Calculated Fermi velocity, density, volume per atom and density of states near the Fermi level of crystals of space group Cmmm that contain silver

For 11 crystals of space group Cmmm that contain silver, the Fermi velocity, density, volume per atom and density of states near the Fermi level were calculated with PBEsol, using Quantum ESPRESSO 7.5. The results are collected in the following table.

<table>
<tr><th>crystal</th><th>mean Fermi velocity (×10⁵ m/s)</th><th>density (g/cm³)</th><th>volume per atom (Å³)</th><th>DOS within 0.2 eV of the Fermi level (states/eV per atom)</th></tr>
<tr><td>AgIr3</td><td>3.21</td><td>19.5</td><td>14.55</td><td>1.5</td></tr>
<tr><td>Ni3Ag</td><td>2.19</td><td>9.8</td><td>12.00</td><td>1.5</td></tr>
<tr><td>AgRu3</td><td>3.53</td><td>12.2</td><td>14.03</td><td>1.3</td></tr>
<tr><td>AgRu</td><td>3.76</td><td>11.5</td><td>15.14</td><td>1.3</td></tr>
<tr><td>AgPd3</td><td>3.37</td><td>11.8</td><td>15.04</td><td>1.1</td></tr>
<tr><td>AgIr</td><td>3.88</td><td>16.2</td><td>15.35</td><td>1.0</td></tr>
<tr><td>NbAg</td><td>5.33</td><td>9.9</td><td>16.82</td><td>0.9</td></tr>
<tr><td>AgW3</td><td>5.43</td><td>17.2</td><td>15.88</td><td>0.6</td></tr>
<tr><td>Al3Ag</td><td>11.55</td><td>4.8</td><td>16.27</td><td>0.4</td></tr>
<tr><td>InAg</td><td>12.07</td><td>9.2</td><td>20.04</td><td>0.3</td></tr>
<tr><td>GaAg</td><td>11.43</td><td>8.8</td><td>16.74</td><td>0.3</td></tr>
</table>

- The values of the Fermi velocity spanned the range between Ni3Ag, with 2.19 ×10⁵ m/s, and InAg, with 12.07 ×10⁵ m/s.
- As a tendency, the density of states near the Fermi level decreased across the table as the Fermi velocity increased.
- One exception was AgRu: its Fermi velocity was higher than that of AgPd3 (3.76 ×10⁵ m/s against 3.37 ×10⁵ m/s), yet its density of states near the Fermi level, 1.3 states/eV per atom, was higher than the 1.1 states/eV per atom of AgPd3.